Effective hole masses in a set of crystals of four elements

The table below lists the effective hole masses of 15 crystals of four elements, as calculated with GLLB-SC in GPAW. The crystal structures used in these calculations had previously been relaxed with PBEsol. Mean atomic masses are fixed by the chemical formula and therefore require no calculation.

| crystal | structure | mean atomic mass (u) | hole mass (mₑ) |
|---|---|---|---|
| Mg3CdH5F3 | Amm2 | 20.61 | 1.21 |
| Mg6ZnCdO8 | P4/mmm | 28.23 | 0.66 |
| ZnSiCS | R3m | 34.38 | 0.51 |
| ZnCdSi2S6 | R3 | 42.63 | 0.65 |
| MgZnSeS | Pmm2 | 50.18 | 0.51 |
| MgZnSeS | P3m1 | 50.18 | 0.40 |
| BaTi2PbO6 | Pmc2_1 | 53.63 | 1.09 |
| Zn2CdSeS2 | Imm2 | 64.38 | 0.42 |
| Zn2Cd2SeS3 | Fmm2 | 66.34 | 0.36 |
| Ti4PdPt3Si4 | P-43m | 82.96 | 0.76 |
| Cd3HgSeS3 | P3m1 | 89.12 | 0.31 |
| Mg2Cd4Te3Se3 | P3m1 | 93.16 | 0.34 |
| GaAgTeSe | Cc | 96.04 | 0.16 |
| GeSn2Te2Se | P3m1 | 107.37 | 0.09 |
| Ge2Bi2Te4Se | Cm | 128.07 | 0.19 |

A larger effective hole mass is usually accompanied by a lower mean atomic mass in this table. Not every pair follows the trend. Ti4PdPt3Si4, whose effective hole mass is larger than that of MgZnSeS (P3m1) (0.76 mₑ versus 0.40 mₑ), has a mean atomic mass of 82.96 u, which is higher than the 50.18 u found for MgZnSeS (P3m1). The extremes of the effective hole mass in this set are Mg3CdH5F3, at 1.21 mₑ, and GeSn2Te2Se, at 0.09 mₑ, the former being the largest and the latter the smallest.